SevenNet-l3i5 calculations in SevenNet 0.13.0 give the formation energy and minimum optical phonon frequency of the 8 crystals of four elements listed here. The mean atomic mass follows directly from each formula.

| crystal | structure | mean atomic mass (u) | formation energy (eV/atom) | min. optical phonon at Γ (cm⁻¹) |
|---|---|---|---|---|
| Mg4ZnSnO6 | P2/m | 31 | -2.033 | -96.5 |
| K2Nb2Se3O3 | R3m | 55 | -1.484 | -51.5 |
| Sr2ZrSi2O8 | P4bm | 35 | -3.004 | -49.1 |
| NiIr5Si3Ge3 | Imm2 | 110 | -0.290 | -34.3 |
| HfTiNb3Ru5 | Pm | 101 | -0.413 | 15.1 |
| Al4GaSb3P2 | R3m | 60 | -0.287 | 39.3 |
| CoPt2W2Si4 | P3m1 | 103 | -0.139 | 55.7 |
| YScGaN3 | P3m1 | 41 | -1.179 | 92.2 |

The highest minimum optical phonon frequency in the table belongs to YScGaN3, 92.2 cm⁻¹, the lowest to Mg4ZnSnO6, -96.5 cm⁻¹. Crystals with a higher formation energy mostly have a higher minimum optical phonon frequency as well. Exceptions exist. For NiIr5Si3Ge3, the formation energy is -0.290 eV/atom and the minimum optical phonon frequency -34.3 cm⁻¹, for YScGaN3 they are -1.179 eV/atom and 92.2 cm⁻¹, so the formation energy of NiIr5Si3Ge3 is higher while its minimum optical phonon frequency is lower. The table lists imaginary phonon frequencies as negative numbers, and any such value shows that the structure is unstable in this form.